### Calculated minimum direct gaps of crystals that contain hafnium

The entries of the following table give the minimum direct gaps of 11 crystals that contain hafnium, as computed with PW91 in GPAW. The crystal structures used here had been relaxed beforehand with PBEsol. Unlike the other columns, the mean atomic mass does not come from the calculations. It is fixed by the formula of each crystal.

```json
[
  {"crystal": "HfTiW2N4O4", "structure": "Cm", "minimum direct gap (eV)": 1.3, "mean atomic mass (u)": 59.5},
  {"crystal": "Sr2HfPbO6", "structure": "Amm2", "minimum direct gap (eV)": 1.4, "mean atomic mass (u)": 65.7},
  {"crystal": "HfSi2SnO8", "structure": "I-4m2", "minimum direct gap (eV)": 3.0, "mean atomic mass (u)": 40.1},
  {"crystal": "Zr2HfTiO8", "structure": "P-42m", "minimum direct gap (eV)": 3.5, "mean atomic mass (u)": 44.7},
  {"crystal": "HfO2", "structure": "rutile", "minimum direct gap (eV)": 4.0, "mean atomic mass (u)": 70.2},
  {"crystal": "HfW2SnN4O4", "structure": "Cm", "minimum direct gap (eV)": 1.7, "mean atomic mass (u)": 65.4},
  {"crystal": "Y2HfTiO7", "structure": "Cm", "minimum direct gap (eV)": 4.4, "mean atomic mass (u)": 46.9},
  {"crystal": "HfTiPb2O6", "structure": "I4mm", "minimum direct gap (eV)": 2.6, "mean atomic mass (u)": 73.7},
  {"crystal": "Hf2N2O", "structure": "Cmc2_1", "minimum direct gap (eV)": 3.5, "mean atomic mass (u)": 80.2},
  {"crystal": "BaHfS3", "structure": "P3m1", "minimum direct gap (eV)": 1.7, "mean atomic mass (u)": 82.4},
  {"crystal": "Hf3TiO8", "structure": "Cmmm", "minimum direct gap (eV)": 1.7, "mean atomic mass (u)": 59.3}
]
```

Here the minimum direct gap varies without any evident dependence on the mean atomic mass. Of the crystals listed, Y2HfTiO7 has the largest minimum direct gap (4.4 eV), while the smallest minimum direct gap belongs to HfTiW2N4O4 (1.3 eV).